Band gap and effective electron mass of crystals of space group R3m

The following table gives calculated values for the band gap and effective electron mass of 7 crystals of space group R3m. All values come from HSE06 calculations performed in VASP 6.6.1.

```
crystal     band gap (eV)  electron mass (mₑ)
Sn4Se7S             1.141                0.34
SnSiO3              1.838                0.32
ScAgSeS             2.129                1.03
Li3NbTe3Se          2.316                1.35
ScBN2               3.693                1.42
KNbO3               3.900                0.82
CsNO3               5.274                2.13
```

The effective electron mass is largest for CsNO3, with 2.13 mₑ, and smallest for SnSiO3, with 0.32 mₑ. As a rule, those crystals whose band gap is larger also have an effective electron mass that is larger. Not every pair follows the trend. KNbO3, whose band gap is larger than that of Li3NbTe3Se (3.900 eV versus 2.316 eV), has an effective electron mass of 0.82 mₑ, which is smaller than the 1.35 mₑ found for Li3NbTe3Se.